Here are 8 crystals of two elements, with their maximum zone-centre phonon frequency without LO shift, mean nearest-neighbour distance and formation energy as calculated with r2SCAN+rVV10 using the unnamed plane-wave code.

```
crystal               max. phonon at Γ, no LO shift (cm⁻¹)  mean nearest-neighbour distance (Å)  formation energy (eV/atom)
CaF2 (fluorite)                                        337                               2.3457                       -4.29
Al2O3 (C2/m)                                           848                               1.7842                       -3.35
Nb2O5 (Pmmn)                                           984                               1.8558                       -2.90
CaCl2 (fluorite)                                       204                               2.8853                       -2.77
BN (P-6m2)                                            1375                               1.4435                       -1.41
BP (Fmm2)                                              981                               1.8476                       -0.06
Fe2Ni (antifluorite)                                   289                               2.3623                        0.43
Se2C (rutile)                                         1299                               1.6910                        0.70
```

- BN tops the list for maximum zone-centre phonon frequency without LO shift with 1375 cm⁻¹, while CaCl2 comes last with 204 cm⁻¹.
- Where the maximum zone-centre phonon frequency without LO shift is higher, the mean nearest-neighbour distance is mostly smaller.
- Nb2O5 and Al2O3 go against this tendency. Nb2O5 has the higher maximum zone-centre phonon frequency without LO shift (984 cm⁻¹ against 848 cm⁻¹), yet its mean nearest-neighbour distance is larger than that of Al2O3: 1.8558 Å compared with 1.7842 Å.